MACE calculations at the MACE-MPA-0 level gave the mean nearest-neighbour distance and surface energy of the 15 films with (001) faces that contain molybdenum listed here.

| crystal | crystal structure | film | mean nearest-neighbour distance (Å) | surface energy (J/m²) |
|---|---|---|---|---|
| PtMo(001) | Pmma | 19.6 Å | 2.722 | 2.233 |
| Ni4Mo(001) | I4/m | 3.5 Å | 2.484 | 2.451 |
| MnMoO4(001) | P2/c | 9.9 Å | 1.873 | 0.713 |
| ZnMoO4(001) | P2/c | 7.3 Å | 1.850 | 0.677 |
| GaMo4Se8(001) | F-43m | 15.2 Å | 2.469 | 0.379 |
| NiRuMo(001) | C2/m | 6.0 Å | 2.564 | 2.887 |
| WMo(001) | P2_1/m | 5.2 Å | 2.576 | 3.126 |
| Nb2W3Mo2(001) | C2/m | 14.0 Å | 2.694 | 3.638 |
| BaMoO4(001) | I4_1/a | 12.6 Å | 1.967 | 0.391 |
| Mo(001) | bcc | 9.5 Å | 2.670 | 3.223 |
| CrMoSiGe(001) | P2_1 | 4.8 Å | 2.393 | 1.573 |
| WMo2(001) | Fmmm | 13.3 Å | 2.716 | 2.866 |
| AlMoB(001) | Cmcm | 4.6 Å | 2.125 | 2.568 |
| MoGe2(001) | Pnma | 4.3 Å | 2.561 | 1.785 |
| MoGe(001) | P2_13 | 5.0 Å | 2.535 | 1.425 |

- The mean nearest-neighbour distance tends to be larger where the surface energy is higher.
- One exception: NiRuMo(001) has a higher surface energy than PtMo(001) (2.887 J/m² against 2.233 J/m²), while its mean nearest-neighbour distance is smaller (2.564 Å against 2.722 Å).
- The highest surface energy belongs to Nb2W3Mo2(001), the lowest to GaMo4Se8(001).
- Mean surface energy: 0.594 J/m² for the 3 crystals that contain oxygen, 2.346 J/m² for the rest.